For 8 films that contain aluminium, the surface energy and work function were computed with PBEsol in the unnamed plane-wave code, and the results appear in the table.

| crystal | crystal structure | film | surface energy (J/m²) | work function (eV) |
|---|---|---|---|---|
| TiAlRu2(110) | P4/mmm | 4.3 Å | 2.65 | 4.6 |
| AlCo(110) | CsCl type | 12.0 Å | 2.41 | 5.0 |
| Al4GaCo5(110) | P4/mmm | 4.0 Å | 2.39 | 4.7 |
| TaAl3(100) | I4/mmm | 3.8 Å | 2.20 | 4.3 |
| TiAl2Ag(110) | P4/mmm | 10.2 Å | 1.52 | 4.4 |
| Al3Ag(11-20) | P-6m2 | 7.2 Å | 1.08 | 4.1 |
| La2Al2GaAs(010) | Imm2 | 8.7 Å | 1.08 | 3.2 |
| Zn2Al7(10-10) | P-31m | 8.5 Å | 1.01 | 3.9 |

- Broadly, the crystals with the larger work functions were also those with the higher surface energies.
- The tendency did not hold for AlCo(110) and TiAlRu2(110). Although AlCo(110) had the larger work function, 5.0 eV against 4.6 eV, its surface energy was lower (2.41 J/m² against 2.65 J/m²).
- The surface energy ranged from 1.01 J/m² for Zn2Al7(10-10) to 2.65 J/m² for TiAlRu2(110).